### The c-axis lattice thermal conductivity at 300 K and elastic constant C13 of crystals that contain gallium

The table below lists the c-axis lattice thermal conductivity at 300 K and elastic constant C13 of 8 crystals that contain gallium, all calculated with PET-MAD-S 1.6 in UPET 0.3.1.

```
crystal,structure,c-axis lattice thermal conductivity at 300 K (W/(m K)),C13 (GPa)
Al2GaIn2Sb5,R3m,9.3,25.74
YAl2GaN4,P-42m,40.9,141.65
GaIn6P7,R3m,35.5,37.40
ScGa5N6,P3m1,54.5,97.58
Al2GaSbAs2,P3m1,20.8,30.32
GaIn6As7,R3m,15.1,32.43
GaInAg2O4,P-3m1,10.8,79.43
Al3Ga2As3P2,R3m,22.8,33.98
```

For the elastic constant C13, the extremes are YAl2GaN4 (141.65 GPa) and Al2GaIn2Sb5 (25.74 GPa), the former being the highest and the latter the lowest. There is a tendency, rather than a strict rule, for a higher c-axis lattice thermal conductivity at 300 K to accompany a higher elastic constant C13. The trend does not hold for Al2GaSbAs2 and GaInAg2O4. Although the c-axis lattice thermal conductivity at 300 K of Al2GaSbAs2 is higher (20.8 W/(m K) against 10.8 W/(m K)), its elastic constant C13 of 30.32 GPa is lower than the 79.43 GPa of GaInAg2O4. If we separate out the 3 crystals that contain arsenic, their mean elastic constant C13 comes to 32.24 GPa, compared with 76.36 GPa for the rest.